### Computed mean nearest-neighbour distance, work function and surface energy of films with (100) faces

Using PBE within VASP, we calculated the mean nearest-neighbour distance, work function and surface energy of 14 films with (100) faces. The results are collected in the table.

```
crystal         crystal structure    film  mean nearest-neighbour distance (Å)  work function (eV)  surface energy (J/m²)
HfTiSi2(100)               Pmn2_1   3.7 Å                                2.530                4.14                    1.9
HfCoNiSi2(100)              I-4m2   5.6 Å                                2.334                4.57                    2.3
ZrGa3(100)                 I4/mmm   3.9 Å                                2.693                3.90                    1.4
AlCo(100)                    Pmmn   5.4 Å                                2.349                4.32                    1.9
CoAuSi2(100)               Pmn2_1   3.5 Å                                2.238                4.74                    1.1
SnSb(100)                   I-4m2   9.1 Å                                3.027                4.28                    0.3
Hf3CN2(100)                  C2/m  14.6 Å                                2.223                3.38                    3.4
CuSe2(100)                   Pnnm  12.7 Å                                2.409                5.03                    0.4
Si2SnC3(100)                 Imm2   4.9 Å                                1.870                4.86                    2.4
Co2ReWP2(100)              Pmn2_1   5.7 Å                                2.262                4.84                    2.3
Cu2Sb(100)                 P4/nmm   8.1 Å                                2.560                4.66                    0.8
CoNi3Pt2(100)                C2/m   6.4 Å                                2.532                5.14                    1.4
Ni3Sb(100)                   Pmmn   6.4 Å                                2.572                4.62                    1.2
YSc5N6(100)                  C2/m   4.9 Å                                2.079                3.12                    2.9
```

- In general, the surface energy is lower where the mean nearest-neighbour distance is larger, although the relation is not strict.
- One departure from the trend concerns HfTiSi2(100) and CoAuSi2(100): the mean nearest-neighbour distance of HfTiSi2(100) is larger (2.530 Å versus 2.238 Å), yet its surface energy (1.9 J/m²) is higher than that of CoAuSi2(100) (1.1 J/m²).
- The largest mean nearest-neighbour distance in the table, 3.027 Å, belongs to SnSb(100), and the smallest, 1.870 Å, to Si2SnC3(100).
- The mean nearest-neighbour distance of CoAuSi2(100) (2.238 Å) is close to that of Hf3CN2(100) (2.223 Å), whereas their surface energy values, 1.1 J/m² and 3.4 J/m², are distinctly different.